Point defects in crystals that contain tantalum and their maximum gap near the Fermi level, change in volume per atom and distance to the site's neighbours

The calculations used PBE in the unnamed code and cover 11 point defects in crystals that contain tantalum. For each, the table gives the maximum gap near the Fermi level, change in volume per atom and distance to the site's neighbours.

```json
[
  {"crystal": "NaLiTaNbO6", "crystal structure": "R3", "defect": "Pb-doped, cell of 40 atoms", "max. gap near the Fermi level (eV)": 2.382, "change in volume (%)": 5.16, "mean distance to neighbours (Å)": 2.59},
  {"crystal": "TaNO", "crystal structure": "P2_1/c", "defect": "As-doped, cell of 24 atoms", "max. gap near the Fermi level (eV)": 1.143, "change in volume (%)": 3.88, "mean distance to neighbours (Å)": 2.35},
  {"crystal": "LiTaO3", "crystal structure": "R3c", "defect": "Hg-doped, cell of 70 atoms", "max. gap near the Fermi level (eV)": 2.871, "change in volume (%)": 2.65, "mean distance to neighbours (Å)": 2.59},
  {"crystal": "TaNbAl2N4O2", "crystal structure": "P1", "defect": "12.5% C", "max. gap near the Fermi level (eV)": 1.353, "change in volume (%)": 1.90, "mean distance to neighbours (Å)": 1.99},
  {"crystal": "YScTa2O8", "crystal structure": "P2", "defect": "6.25% F", "max. gap near the Fermi level (eV)": 3.894, "change in volume (%)": 1.58, "mean distance to neighbours (Å)": 2.23},
  {"crystal": "YTaO4", "crystal structure": "P2/c", "defect": "3.12% N", "max. gap near the Fermi level (eV)": 2.730, "change in volume (%)": 0.45, "mean distance to neighbours (Å)": 1.95},
  {"crystal": "Ta2O5", "crystal structure": "Cmmm", "defect": "3.33% N", "max. gap near the Fermi level (eV)": 1.316, "change in volume (%)": 0.40, "mean distance to neighbours (Å)": 2.09},
  {"crystal": "ScTaO4", "crystal structure": "C2/c", "defect": "Zr-doped, cell of 24 atoms", "max. gap near the Fermi level (eV)": 3.672, "change in volume (%)": 0.31, "mean distance to neighbours (Å)": 2.24},
  {"crystal": "TaVO5", "crystal structure": "P2_1/m", "defect": "5% N", "max. gap near the Fermi level (eV)": 0.897, "change in volume (%)": 0.07, "mean distance to neighbours (Å)": 1.65},
  {"crystal": "TaNbAl2O8", "crystal structure": "Pnc2", "defect": "W-doped, cell of 48 atoms", "max. gap near the Fermi level (eV)": 2.574, "change in volume (%)": -0.20, "mean distance to neighbours (Å)": 1.98},
  {"crystal": "ScTaPb2O6", "crystal structure": "Amm2", "defect": "Sb-doped, cell of 30 atoms", "max. gap near the Fermi level (eV)": 2.470, "change in volume (%)": -0.53, "mean distance to neighbours (Å)": 2.05}
]
```

There is a tendency for the distance to the site's neighbours to be larger where the change in volume per atom is larger. The tendency does not hold for TaNbAl2N4O2 with 12.5% C and Zr-doped ScTaO4. Although TaNbAl2N4O2 with 12.5% C has a larger change in volume per atom, 1.90 % compared with 0.31 %, its distance to the site's neighbours of 1.99 Å is smaller than the 2.24 Å of Zr-doped ScTaO4.